Data brief: change in volume per atom and distance to the site's neighbours of point defects in crystals that contain selenium

This brief covers 6 point defects in crystals that contain selenium. For each, it gives change in volume per atom and distance to the site's neighbours. The values come from r2SCAN+D3(BJ) calculations run in VASP.

\begin{tabular}{lrrrr}
\hline
crystal & crystal structure & defect & change in volume (\%) & mean distance to neighbours (Å) \\
\hline
PtSe2 & CdI2 type & 8.33\% P & -3.9 & 2.3832 \\
Se & P3\_121 & As-doped, cell of 27 atoms & -3.2 & 2.4240 \\
TiMoSe2S2 & P3m1 & 12.5\% As & 0.1 & 2.5274 \\
NbMoSe4 & P-6m2 & 25\% Cl & -3.0 & 2.5305 \\
TiSe5 & Cmcm & 5\% Te & 1.4 & 2.7103 \\
WMo3Se8 & P-6m2 & In-doped, cell of 36 atoms & 2.2 & 2.7274 \\
\hline
\end{tabular}

The distance to the site's neighbours and the change in volume per atom tend to rise together. Crystals with a larger distance to the site's neighbours mostly have a larger change in volume per atom. The trend fails for NbMoSe4 with 25% Cl and TiMoSe2S2 with 12.5% As. By distance to the site's neighbours, NbMoSe4 with 25% Cl is ahead: 2.5305 Å against 2.5274 Å. By change in volume per atom, the result is smaller for NbMoSe4 with 25% Cl: -3.0 % against 0.1 %. TiMoSe2S2 with 12.5% As and NbMoSe4 with 25% Cl match closely in distance to the site's neighbours (2.5274 Å, 2.5305 Å). They part clearly in change in volume per atom (0.1 %, -3.0 %).